The table lists the mean nearest-neighbour distance and formation energy of 12 crystals of four elements, which we calculate with MACE-MPA-0 in MACE. We add the mean atomic mass from the formula. It is not a result of the calculations.

<table>
<tr><th>crystal</th><th>structure</th><th>mean nearest-neighbour distance (Å)</th><th>formation energy (eV/atom)</th><th>mean atomic mass (u)</th></tr>
<tr><td>NiAu2Pd2Pt3</td><td>Fmm2</td><td>2.739</td><td>0.04</td><td>156.3</td></tr>
<tr><td>Sc2AlAuGe2</td><td>Pmm2</td><td>2.664</td><td>-0.56</td><td>76.5</td></tr>
<tr><td>Cu2HgSnS4</td><td>I-42m</td><td>2.379</td><td>-0.30</td><td>71.8</td></tr>
<tr><td>SrCaNi4As4</td><td>C2/m</td><td>2.511</td><td>-0.66</td><td>66.2</td></tr>
<tr><td>Mn6GePbC2</td><td>P4/mmm</td><td>2.131</td><td>-0.04</td><td>63.3</td></tr>
<tr><td>SnGeSiC</td><td>R3m</td><td>2.092</td><td>0.35</td><td>57.9</td></tr>
<tr><td>BaTi3Pb2O9</td><td>Cmmm</td><td>2.155</td><td>-2.70</td><td>56.0</td></tr>
<tr><td>HfAl2PbO6</td><td>Imm2</td><td>1.983</td><td>-2.75</td><td>53.6</td></tr>
<tr><td>Ba2TiRuO6</td><td>P4/mmm</td><td>2.182</td><td>-2.55</td><td>52.0</td></tr>
<tr><td>La3Al3N2O6</td><td>Cm</td><td>1.925</td><td>-2.70</td><td>44.4</td></tr>
<tr><td>MgH2SeO5</td><td>C2/c</td><td>1.488</td><td>-1.49</td><td>20.6</td></tr>
<tr><td>CrFeB7C</td><td>Pm</td><td>1.753</td><td>-0.12</td><td>19.6</td></tr>
</table>

Sorting the rows by mean atomic mass shows that the mean nearest-neighbour distance mostly grows along with it, so a higher mean atomic mass tends to mean a larger mean nearest-neighbour distance. SnGeSiC and Ba2TiRuO6 go against this tendency. The mean atomic mass of SnGeSiC is higher (57.9 u against 52.0 u), yet its mean nearest-neighbour distance is smaller (2.092 Å against 2.182 Å).

Whether all of these crystals can be made lies outside what such calculations show, and some are known only on paper.